## Defect formation energy, maximum shift of a host atom and outward shift of the neighbours of point defects in crystals that contain antimony

For 13 point defects in crystals that contain antimony we have calculated the defect formation energy, maximum shift of a host atom and outward shift of the neighbours with LDA, and the runs were done in VASP. The results are tabulated below.

| crystal | crystal structure | defect | defect formation energy (eV) | max. shift of a host atom (Å) | mean outward shift of neighbours (Å) |
|---|---|---|---|---|---|
| Ga2SbAs | P-4m2 | Ga vacancy (next to 2 As and 2 Sb), cell of 23 atoms | 2.4 | 0.571 | -0.4 |
| AlGa3Sb4 | R3m | Sb vacancy (site 3 of 4), cell of 31 atoms | 2.8 | 0.931 | -0.3 |
| Ga3Sb2As | P3m1 | As vacancy, +3% biaxial strain in the (0001) plane, cell of 23 atoms | 2.6 | 0.824 | -0.1 |
| GaInSb2 | P3m1 | Ga-on-In antisite (site 2 of 3), cell of 36 atoms | -0.1 | 0.142 | -0.1 |
| AlGa3In2Sb6 | P3m1 | Al-on-In antisite (site 1 of 2), cell of 36 atoms | -0.2 | 0.116 | -0.1 |
| Sb4Te3Se3 | Cm | Se vacancy (site 3 of 3), cell of 29 atoms | 1.9 | 0.373 | -0.1 |
| Sb4Te3S3 | C2/m | S-on-Sb antisite (site 2 of 2), cell of 30 atoms | 1.2 | 0.448 | 0.1 |
| In5SbAs2P2 | R3m | In-on-As antisite (site 1 of 2), cell of 30 atoms | 2.0 | 0.126 | 0.1 |
| BiSb3Te4S2 | Cm | Te-on-Sb antisite (site 2 of 3), cell of 30 atoms | 0.8 | 0.369 | 0.1 |
| InAlSb2 | P-4m2 | In-on-Al antisite, cell of 32 atoms | 0.1 | 0.115 | 0.1 |
| Al3Sb2As | Imm2 | Sb-on-As antisite, cell of 30 atoms | 0.6 | 0.160 | 0.2 |
| In2SbP | P-4m2 | In-on-P antisite, cell of 32 atoms | 1.6 | 0.205 | 0.2 |
| AlInSbAs | P3m1 | Sb-on-Al antisite, cell of 36 atoms | 1.4 | 0.313 | 0.2 |

Defect formation energy and maximum shift of a host atom broadly go together here: a higher defect formation energy usually comes with a larger maximum shift of a host atom. The In-on-As antisite in In5SbAs2P2 goes against this: its defect formation energy is higher than that of the Te-on-Sb antisite in BiSb3Te4S2 (2.0 eV against 0.8 eV), yet its maximum shift of a host atom is smaller (0.126 Å against 0.369 Å). The energies listed are for neutral defects, referenced to the pure elements for the atoms added or removed.